### Calculated shear modulus and density of crystals that contain zinc

This section turns to 11 crystals that contain zinc, whose shear modulus and density were computed with SevenNet-l3i5 as implemented in SevenNet and are listed in the table that follows. The column of mean atomic masses stands apart from the rest, as these values follow from the formula rather than from the calculations.

```
crystal              mean atomic mass (u)  shear modulus (GPa)  density (g/cm³)
ZnCoRuSi (F-43m)                    63.37                31.89            8.531
ZnAl2Ga2Pt (R3m)                    75.64                15.68            6.943
Zn3AlGa2In3O12 (Cm)                 42.81                56.26            5.932
Zn3CdO4 (P-43m)                     46.57                30.51            5.745
MgZn6CdO8 (Cm)                      41.06                35.56            5.280
Zn3AlGaO6 (Pm)                      35.35                48.42            5.226
Zn4SiGe3As8 (C2)                    69.18                19.59            4.904
Zn3CdS2O2 (Amm2)                    50.58                21.26            4.683
Zn2Ge2AsP3 (C2)                     55.48                28.29            4.340
Mg3ZnO4 (P4/mmm)                    25.29                89.24            4.288
ZnAg2SiS4 (Pmn2_1)                  54.68                17.39            4.243
```

Of all the crystals listed, Mg3ZnO4 shows the highest shear modulus (89.24 GPa), while the lowest shear modulus belongs to ZnAl2Ga2Pt (15.68 GPa). In most cases, a crystal whose mean atomic mass is higher than that of another has the lower shear modulus of the two, though some pairs depart from this pattern. The comparison between ZnCoRuSi and Zn3CdS2O2 does not fit this picture. The mean atomic mass of ZnCoRuSi is 63.37 u, higher than the 50.58 u of Zn3CdS2O2, but the shear modulus of ZnCoRuSi is higher, at 31.89 GPa compared with 21.26 GPa. For the 6 crystals that contain oxygen, the shear modulus averages 46.88 GPa, whereas for the remaining crystals it averages 22.57 GPa.